Here we look at 12 lithium interstitials. Their defect formation energy, maximum gap near the Fermi level and maximum shift of a host atom, given in the table, come from calculations with r2SCAN carried out in the unnamed plane-wave code.

```
crystal     crystal structure                                                                      defect  defect formation energy (eV)  max. gap near the Fermi level (eV)  max. shift of a host atom (Å)
Zn4CdTeSe4                R3m                                           Li interstitial, cell of 31 atoms                          0.22                               0.521                            0.2
Al2Ga5Sb7                Imm2                                           Li interstitial, cell of 29 atoms                          0.17                               0.758                            0.1
KMgF3        cubic perovskite                                           Li interstitial, cell of 41 atoms                          3.80                               8.210                            0.4
Na7Al3O8                  P-1                                           Li interstitial, cell of 37 atoms                          1.35                               3.557                            1.4
HfO2                   P2_1/c                                           Li interstitial, cell of 25 atoms                          1.55                               4.449                            0.2
LiAsSe2                  C2/m                                           Li interstitial, cell of 33 atoms                         −1.26                               0.398                            0.4
ZnS                  wurtzite                                           Li interstitial, cell of 37 atoms                          1.41                               2.753                            0.1
BeCdGe2As4                I-4                                           Li interstitial, cell of 33 atoms                         −0.02                               0.466                            0.1
Si3Sn                   P-4m2  Li interstitial, +1.6% biaxial strain in the (001) plane, cell of 33 atoms                          0.01                               0.458                            0.0
ScAlBi2O6                  R3                                           Li interstitial, cell of 41 atoms                          1.36                               3.140                            0.5
Si                    diamond                                           Li interstitial, cell of 55 atoms                          0.38                               0.757                            0.1
SiGeSn2O8                Cmm2                                           Li interstitial, cell of 25 atoms                          0.18                               2.532                            0.1
```

Broadly speaking, the crystals with a larger maximum gap near the Fermi level are also those with a higher defect formation energy, though the link is a tendency rather than a rule. The Li interstitial in Al2Ga5Sb7 and the Li interstitial in Zn4CdTeSe4 go against this tendency. The Li interstitial in Al2Ga5Sb7 has the larger maximum gap near the Fermi level (0.758 eV against 0.521 eV), yet its defect formation energy is lower: 0.17 eV against 0.22 eV. The defect formation energy ranges from −1.26 eV for the Li interstitial in LiAsSe2 up to 3.80 eV for the Li interstitial in KMgF3. The defects are neutral, and their energies refer to atoms exchanged with the pure elements.